Calculated mean nearest-neighbour distance and band gap of single layers that contain nitrogen

The table lists the mean nearest-neighbour distance and band gap of 8 single layers that contain nitrogen, calculated with LDA in SIESTA.

```
crystal,mean nearest-neighbour distance (Å),band gap (eV)
MnC2S2N2,1.427,0.0
NiC2S2N2,1.422,0.0
MoBiN3,1.962,0.0
CoC2S2N2,1.416,0.0
Ti2BrN2Cl,2.203,0.8
Zr2BrN2Cl,2.338,1.7
ZrNCl,2.313,1.9
Hf2BrN2Cl,2.313,2.1
```

A larger band gap mostly goes with a larger mean nearest-neighbour distance in this table. Hf2BrN2Cl and Zr2BrN2Cl are one exception to this tendency: Hf2BrN2Cl has the larger band gap (2.1 eV against 1.7 eV), yet its mean nearest-neighbour distance is smaller (2.313 Å against 2.338 Å). Averaged over the 4 crystals that contain chlorine, the band gap is 1.6 eV. The remaining crystals average 0.0 eV.